This table holds calculated values of electron affinity, ionisation energy and band gap for 9 single layers. The calculations used PW91 and were run in GPAW. Before these calculations, all structures were relaxed with a different method, PBEsol.

```
crystal      electron affinity (eV)  ionisation energy (eV)  band gap (eV)
MgCdI4                          4.0                    6.30          2.349
PbSO4                           3.1                    6.81          3.750
GeSnBi4Te8                      4.3                    4.94          0.641
Zr2Se3S                         5.6                    6.44          0.867
SnO                             2.4                    5.51          3.069
Mg2Cd2I5Cl3                     4.0                    6.13          2.157
TaReSe2S2                       4.2                    5.47          1.264
BiSb3Te6                        4.3                    5.07          0.767
GeSnBi4Se8                      5.0                    5.42          0.460
```

Of all entries, PbSO4 has the highest ionisation energy, 6.81 eV, and GeSnBi4Te8 the lowest, 4.94 eV. The ionisation energy and the band gap tend to move together. Where the ionisation energy is higher, the band gap is mostly larger too.

An exception appears between Zr2Se3S (ionisation energy 6.44 eV, band gap 0.867 eV) and SnO (ionisation energy 5.51 eV, band gap 3.069 eV). The ionisation energy is higher for Zr2Se3S, but its band gap is smaller. The ionisation energy barely separates SnO (5.51 eV) from TaReSe2S2 (5.47 eV), while the band gap does: 3.069 eV against 1.264 eV. Crystals that contain bismuth (3 in the table) reach a mean ionisation energy of 5.14 eV, compared with 6.11 eV for the rest.